For 11 films that contain germanium I computed the ionisation energy and surface energy with PBE in GPAW 26.7.0. The table gives the results.

```
crystal         crystal structure    film  ionisation energy (eV)  surface energy (J/m²)
BaGeF6(11-20)                R-3m   7.5 Å                   9.084                   0.19
GePbO4(010)                  Cmmm  13.7 Å                   7.384                   0.63
Al4GeO8(001)                 C2/m  22.9 Å                   6.589                   1.42
CuAgGeSe3(010)                 Cm   4.1 Å                   4.987                   0.19
Si5Ge2C(100)                  I-4  13.2 Å                   4.848                   1.31
MgGeN2(100)                Pna2_1  13.9 Å                   4.828                   1.63
Ge5Te4S(010)                   Cm   8.3 Å                   4.822                   0.21
Si2GeC(100)                Pmn2_1   6.9 Å                   4.808                   1.04
SiGe2C(11-20)                P3m1   3.6 Å                   4.403                   0.51
NaGeN(11-20)               P6_3mc   9.3 Å                   3.098                   0.67
SrCaGe(001)                  Pnma  13.8 Å                   2.545                   0.61
```

For MgGeN2(100) the ionisation energy is 4.828 eV and the surface energy 1.63 J/m². For Ge5Te4S(010) the ionisation energy is similar at 4.822 eV, but the surface energy is clearly different at 0.21 J/m². The ionisation energy and the surface energy do not appear to be related in any clear way here.